## Crystals that contain scandium: calculated transverse speed of sound and density

The values below are transverse speed of sound and density of 12 crystals that contain scandium, computed with SevenNet-l3i5 as implemented in SevenNet 0.13.0.

| crystal | structure | transverse speed of sound (km/s) | density (g/cm³) |
|---|---|---|---|
| Sc4AlN5 | I4/mmm | 5.8 | 4.180 |
| ScN | rock salt | 5.7 | 4.267 |
| MgScZnAl3O8 | R3m | 4.7 | 3.928 |
| Y6ScAlN8 | C2/m | 4.2 | 5.440 |
| Sr2ScNbO6 | P4/mmm | 4.0 | 4.925 |
| Sc2AlGaN4 | Pm | 3.7 | 3.935 |
| YScGaN3 | P3m1 | 3.6 | 5.635 |
| ScInSiGeO7 | C2 | 3.5 | 4.449 |
| ScGaIn2O6 | R3 | 3.3 | 6.040 |
| La2ScGaO6 | C2/m | 3.2 | 6.315 |
| LaScTa2O8 | P2 | 2.6 | 7.090 |
| ScAuO2 | R-3m | 2.1 | 7.968 |

Crystals with a higher density mostly have a lower transverse speed of sound, though not without exception. Sc4AlN5 has a higher density than MgScZnAl3O8 (4.180 g/cm³ against 3.928 g/cm³), yet its transverse speed of sound is higher: 5.8 km/s against 4.7 km/s.